### Computed elastic constant C12, elastic constant C13, elastic constant C33 and shear modulus for a set of crystals of three elements

For 10 crystals of three elements, the elastic constant C12, elastic constant C13, elastic constant C33 and shear modulus listed here were obtained from calculations with PET-OMat-S, carried out in UPET.

```
crystal              C12 (GPa)  C13 (GPa)  C33 (GPa)  shear modulus (GPa)
Ti4NbN5 (I4/m)           171.3        145     549.31                151.1
TiTa2C2 (R-3m)           115.8        144     445.99                134.6
Zr3Hf2N5 (I4/mmm)        204.4        116     501.27                130.9
Zr5CN4 (I4/m)            134.8        112     483.45                141.6
Hf3Ta2Si (P6_3/mmc)       78.9        108     210.36                 57.5
PrNi2Si3 (P6/mmm)        104.3         62     269.90                 59.8
In3As2N (I-4m2)           29.0         49      81.19                 28.4
LaZnSi (P6_3/mmc)         40.2         43     109.11                 54.3
CuGeTe2 (P4/mmm)          61.4         24     115.63                 21.4
SrCaTe2 (P4/mmm)          30.3         14      79.74                 21.6
```

Crystals with a higher elastic constant C13 tend, on the whole, to have a higher shear modulus as well. The tendency does not hold for TiTa2C2 and Zr5CN4. With an elastic constant C13 of 144 GPa, TiTa2C2 lies above Zr5CN4 at 112 GPa, yet the shear modulus of TiTa2C2 is lower, with 134.6 GPa against 141.6 GPa. A mean shear modulus of 113.0 GPa is found for the 4 crystals that contain nitrogen, and one of 58.2 GPa for all other crystals in the table. At the upper end of the range in shear modulus stands Ti4NbN5, with 151.1 GPa. At the lower end stands CuGeTe2, with 21.4 GPa.